## Crystals of space group F-43m: minimum direct gap and volume per atom

Calculated minimum direct gap and volume per atom are tabulated for 17 crystals of space group F-43m. Calculations were done with PBE in SIESTA.

| crystal | minimum direct gap (eV) | volume per atom (Å³) |
|---|---|---|
| BaCaFeH6 | 1.26 | 11.8 |
| BaMgFeH6 | 1.43 | 10.9 |
| ZrSiO4 | 5.22 | 23.9 |
| KSrHfBiO6 | 0.78 | 14.8 |
| CaTaBiO6 | 0.19 | 15.1 |
| SrCaZrHfO6 | 3.40 | 14.2 |
| Mg4SiSnO8 | 2.83 | 10.9 |
| BaSrZrHfO6 | 3.33 | 14.7 |
| BaSrHfTiO6 | 2.39 | 13.6 |
| CaMgFeH6 | 1.56 | 8.5 |
| CaTaSbO6 | 2.30 | 13.9 |
| BaHfTiSnO6 | 2.45 | 13.6 |
| KIO4 | 1.71 | 24.5 |
| Mg4HfSiO8 | 3.98 | 10.9 |
| Mg4SiGeO8 | 3.41 | 10.2 |
| SrMgFeH6 | 1.48 | 9.6 |
| MgFePbH6 | 0.76 | 9.7 |

The largest volume per atom is found for KIO4 (24.5 Å³), the smallest for CaMgFeH6 (8.5 Å³). No consistent trend links the volume per atom to the minimum direct gap across these crystals. For the series CaMgFeH6 8.5 Å³, SrMgFeH6 9.6 Å³, BaMgFeH6 10.9 Å³, one element is replaced by the next heavier member of its group each time. The volume per atom rises at every step. The mean volume per atom is 10.1 Å³ for the 7 crystals that contain magnesium and 16.0 Å³ for all others. A close match in volume per atom is found for KSrHfBiO6 and BaSrZrHfO6, at 14.8 Å³ and 14.7 Å³. In minimum direct gap they are clearly apart, at 0.78 eV and 3.33 eV.